This log entry collects the gap between filled and empty levels and maximum shift of a host atom of 10 point defects in crystals that contain germanium, calculated at the r2SCAN level in VASP.

```
crystal,crystal structure,defect,gap between filled and empty levels (eV),max. shift of a host atom (Å)
Mg2Ge,antifluorite,"Ge-on-Mg antisite, cell of 24 atoms",0.00,0.014
Si2GeSn,R3m,"Ge interstitial, cell of 53 atoms",0.00,0.090
Ge2TeSe,Cm,"Te-on-Se antisite (site 2 of 3), cell of 36 atoms",0.37,0.127
SiGeSnN4,Pm,"Si-on-Ge antisite (site 2 of 2), cell of 28 atoms",2.23,0.132
ZrHfGe2O8,I-4,"Li interstitial, cell of 25 atoms",0.00,0.178
Si5GeN8,Pm,"Si interstitial, cell of 29 atoms",1.30,0.265
GeSn3O8,Pmmm,"O vacancy (site 3 of 4), cell of 23 atoms",1.17,0.306
Si3Ge3N8,P-6,"Si-on-N antisite (next to 3 Si), cell of 28 atoms",0.00,0.396
Si4Ge3Sn,Pmm2,"Sn vacancy, cell of 31 atoms",0.00,0.632
SiGeSn2O8,C2,"Sn interstitial, cell of 25 atoms",1.69,0.763
```

For this set, gap between filled and empty levels shows no obvious dependence on maximum shift of a host atom.